**Calculated density of states near the Fermi level, maximum zone-centre phonon frequency without LO shift and volume per atom for crystals that contain thallium**

The table lists the density of states near the Fermi level, maximum zone-centre phonon frequency without LO shift and volume per atom of 10 crystals that contain thallium, calculated with PBE in VASP.

<table>
<tr><th>crystal</th><th>structure</th><th>DOS within 0.2 eV of the Fermi level (states/eV per atom)</th><th>max. phonon at Γ, no LO shift (cm⁻¹)</th><th>volume per atom (Å³)</th></tr>
<tr><td>KTl2Bi</td><td>Heusler</td><td>0.128</td><td>112.13</td><td>34.155</td></tr>
<tr><td>Li2InTl</td><td>F-43m</td><td>0.256</td><td>238.25</td><td>21.604</td></tr>
<tr><td>K2InTl</td><td>F-43m</td><td>0.261</td><td>123.04</td><td>34.576</td></tr>
<tr><td>Na2InTl</td><td>F-43m</td><td>0.324</td><td>148.74</td><td>27.123</td></tr>
<tr><td>Mg2GaTl</td><td>F-43m</td><td>0.394</td><td>181.71</td><td>23.437</td></tr>
<tr><td>Mg2InTl</td><td>F-43m</td><td>0.404</td><td>159.71</td><td>25.743</td></tr>
<tr><td>AlTlSeS</td><td>P4/mmm</td><td>0.431</td><td>199.97</td><td>23.184</td></tr>
<tr><td>Mg2ZnTl</td><td>F-43m</td><td>0.467</td><td>193.81</td><td>22.438</td></tr>
<tr><td>TlBi2</td><td>P6/mmm</td><td>0.492</td><td>71.32</td><td>32.746</td></tr>
<tr><td>Mg2TlCd</td><td>F-43m</td><td>0.497</td><td>171.08</td><td>24.546</td></tr>
</table>

The maximum zone-centre phonon frequency without LO shift is highest for Li2InTl (238.25 cm⁻¹) and lowest for TlBi2 (71.32 cm⁻¹). Where the volume per atom is larger, the maximum zone-centre phonon frequency without LO shift is mostly lower. Compare K2InTl and TlBi2: the volume per atom is 34.576 Å³ against 32.746 Å³, the maximum zone-centre phonon frequency without LO shift 123.04 cm⁻¹ against 71.32 cm⁻¹, so K2InTl combines a larger volume per atom with a maximum zone-centre phonon frequency without LO shift that is higher. In the series Li2InTl 238.25 cm⁻¹, Na2InTl 148.74 cm⁻¹, K2InTl 123.04 cm⁻¹, one element moves down its group, and the maximum zone-centre phonon frequency without LO shift falls at each step.